Table 1 lists the minimum direct gap and effective hole mass of 10 crystals of space group C2/m. I calculated all values with PBEsol in CP2K.

| crystal | minimum direct gap (eV) | hole mass (mₑ) |
|---|---|---|
| MgAs2O6 | 2.3 | 3.04 |
| HfTiSn2O8 | 1.8 | 1.79 |
| Hf2SiGeO8 | 1.5 | 1.66 |
| ZrGe3O8 | 1.8 | 1.53 |
| SiGeSn2O8 | 0.9 | 1.52 |
| TiGe3O8 | 1.8 | 1.46 |
| Sn2SO5 | 2.6 | 1.33 |
| Ca2BiSbO6 | 2.6 | 1.31 |
| Ca2TaBiO6 | 2.5 | 0.61 |
| Lu4ZrSe4O4 | 0.6 | 0.39 |

In this table I find no clear relation between the effective hole mass and the minimum direct gap. With effective hole masses of 1.53 mₑ and 1.52 mₑ, ZrGe3O8 and SiGeSn2O8 are almost alike in this respect. Their minimum direct gaps, however, are distinctly different: 1.8 eV and 0.9 eV.